The data cover 11 films with (110) faces. For each one the table gives the density of states near the Fermi level, work function and surface energy. We calculated them with PBEsol, using SIESTA.

```
crystal       crystal structure    film  DOS within 0.2 eV of the Fermi level (states/eV per atom)  work function (eV)  surface energy (J/m²)
ZrTiN2(110)              P4/mmm   4.5 Å                                                       0.42                 2.0                  1.647
NiGe(110)                  Pnma   5.8 Å                                                       0.55                 4.4                  1.926
FeCo2Ge(110)            Heusler   4.0 Å                                                       0.89                 4.5                  2.213
Ti(110)                     fcc  11.5 Å                                                       1.56                 2.8                  2.216
MnAlNi2(110)            Heusler   6.1 Å                                                       0.62                 4.6                  2.291
Nb(110)                     bcc   9.3 Å                                                       1.26                 4.2                  2.421
AlRu(110)             CsCl type   6.3 Å                                                       0.94                 4.7                  2.667
MnFeNi2(110)               Pmmm   4.0 Å                                                       0.95                 4.4                  2.744
V(110)                      bcc  12.6 Å                                                       1.61                 4.5                  2.855
MnCo(110)             CsCl type   4.0 Å                                                       1.55                 4.5                  3.140
Ni4W(110)                  I4/m   4.0 Å                                                       1.24                 4.3                  3.249
```

As a rule of thumb, a higher surface energy comes with a higher density of states near the Fermi level in this table. Some crystals do not follow it. Compare MnFeNi2(110) and Ti(110). MnFeNi2(110) has the higher surface energy, 2.744 J/m² against 2.216 J/m². But its density of states near the Fermi level is lower, 0.95 states/eV per atom against 1.56 states/eV per atom. This also happens for Ni4W(110) and V(110). Ni4W(110) has a higher surface energy than V(110) (3.249 J/m² vs. 2.855 J/m²). Its density of states near the Fermi level is still lower than that of V(110) (1.24 states/eV per atom vs. 1.61 states/eV per atom). Compare FeCo2Ge(110) (surface energy 2.213 J/m², density of states near the Fermi level 0.89 states/eV per atom) with Ti(110) (surface energy 2.216 J/m², density of states near the Fermi level 1.56 states/eV per atom). The surface energy is close, the density of states near the Fermi level is clearly different.